For 11 point defects in crystals that contain silicon, the maximum shift of a host atom, outward shift of the neighbours and defect formation energy were calculated with PET-OMat-S in UPET. The results are given in the following table.

```
crystal	crystal structure	defect	max. shift of a host atom (Å)	mean outward shift of neighbours (Å)	defect formation energy (eV)
Si3Sn	P-4m2	Si vacancy (next to 4 Si), cell of 31 atoms	0.437	-0.386	2.8
OsSi	P2_13	Os vacancy, cell of 31 atoms	0.206	-0.189	-0.4
CoAuSi2	Pmn2_1	Si-on-Au antisite, cell of 32 atoms	0.505	-0.129	0.4
LaIrSi3	I4mm	Ir vacancy, cell of 24 atoms	0.196	-0.083	3.9
RuSi	P2_13	Ru vacancy, cell of 31 atoms	0.174	-0.068	0.2
Co3PdSi4	R3	Si vacancy (next to 6 Co, 1 Pd and 6 Si), cell of 31 atoms	0.160	-0.010	1.0
HfTi3Si8	Amm2	Si vacancy (next to 2 Hf, 4 Si and 2 Ti), cell of 35 atoms	0.089	-0.008	1.4
Hf2SiSnO8	I-4m2	Hf-on-Sn antisite, cell of 48 atoms	0.090	-0.007	-5.5
Si5GeN8	I-4	Si vacancy (site 1 of 2), cell of 27 atoms	0.213	0.132	10.1
Si3Ge3C2	P3m1	Si-on-C antisite (next to 3 Ge and 1 Si), cell of 32 atoms	0.225	0.220	0.1
Li6WSiS8	P-42m	S vacancy (4-fold site), cell of 31 atoms	0.602	0.493	1.6
```

Of the crystals in the table, the S vacancy in Li6WSiS8 has the largest outward shift of the neighbours, at 0.493 Å, and the Si vacancy in Si3Sn has the smallest, at -0.386 Å. Within this set of crystals, the defect formation energy shows no evident dependence on the outward shift of the neighbours. Defect energies are stated for neutral defects, with atoms exchanged with the pure elements.